Quantum ESPRESSO calculations with LDA supplied the band gap and ionisation energy of the 16 films that contain oxygen tabulated below. The geometries used here come from an earlier relaxation with PBEsol.

```
crystal         crystal structure                     film  band gap (eV)  ionisation energy (eV)
Zn5S3O2(110)                    –   10 Å, O at the surface            1.1                    5.77
SrTiO3(100)                I4/mcm                   11.0 Å            2.5                    6.62
NaYSO(11-20)                 P3m1                    8.5 Å            2.7                    5.07
Nb2O5(100)                   C2/m                   12.9 Å            1.4                    6.12
MgSiO3(001)                  C2/c                    9.8 Å            3.0                    6.50
AlGaSi2O7(001)                  –   9 Å, Ga at the surface            4.0                    7.09
CsSbO2(001)                  C2/c                    9.4 Å            2.3                    4.64
ScAlSi2O7(001)                  –   9 Å, Sc at the surface            2.5                    3.67
HfO2(100)                  rutile                    4.8 Å            4.2                    7.94
Ga2O3(0001)                  R-3c                    6.7 Å            3.1                    7.51
Na2O(111)            antifluorite                   12.8 Å            1.7                    3.40
MgZnO2(110)                P4/mmm                   10.6 Å            1.3                    4.91
Hf5Se2O8(100)                   –  12 Å, Se at the surface            0.2                    5.48
SiO2(0001)                 P3_121                    9.1 Å            3.6                    8.62
HfTiO4(010)              P2_12_12                   10.1 Å            2.8                    7.09
YOF(0001)                    R-3m                   12.5 Å            4.6                    6.71
```

The ionisation energy ranges from 3.40 eV for Na2O(111) to 8.62 eV for SiO2(0001). In most cases, a crystal whose ionisation energy is higher also has a larger band gap. Against the trend, Zn5S3O2(110) combines a higher ionisation energy than ScAlSi2O7(001) (5.77 eV versus 3.67 eV) with a smaller band gap (1.1 eV versus 2.5 eV). SrTiO3(100) and YOF(0001) have nearly the same ionisation energy, 6.62 eV and 6.71 eV, but clearly different band gaps, 2.5 eV and 4.6 eV.